**Computed band gap, electron affinity and ionisation energy for single layers**

The table lists the band gap, electron affinity and ionisation energy of 9 single layers, calculated with PW91 in GPAW 26.7.0. Crystal structures were taken from earlier PBE+D3(BJ) relaxations.

\begin{tabular}{lrrr}
\hline
crystal & band gap (eV) & electron affinity (eV) & ionisation energy (eV) \\
\hline
Hf2SnS6 & 0.983 & 5.576 & 6.56 \\
ZrSnS4 & 0.171 & 6.360 & 6.53 \\
InAgCl4 & 1.971 & 4.502 & 6.47 \\
TiSeS & 0.488 & 5.728 & 6.22 \\
WMo2S6 & 1.800 & 4.140 & 5.94 \\
PtSe2 & 1.319 & 4.379 & 5.70 \\
Hf3TiSe7S & 0.333 & 5.214 & 5.55 \\
ZrHf3Se7S & 0.380 & 5.159 & 5.54 \\
MoSe2 & 1.535 & 3.806 & 5.34 \\
\hline
\end{tabular}

Values of band gap range from 0.171 eV for ZrSnS4 to 1.971 eV for InAgCl4. A larger electron affinity mostly goes with a smaller band gap, though not in every case. Exceptions exist. One is Hf2SnS6, whose electron affinity of 5.576 eV is larger than the 5.159 eV of ZrHf3Se7S, while its band gap of 0.983 eV is larger than the 0.380 eV of ZrHf3Se7S. InAgCl4 and MoSe2 likewise deviate from the trend. With 4.502 eV, the electron affinity of InAgCl4 is larger than the 3.806 eV of MoSe2, but the band gap of InAgCl4 is larger: 1.971 eV against 1.535 eV. For the 6 crystals that contain sulfur, the mean band gap comes to 0.693 eV. The other crystals average 1.608 eV.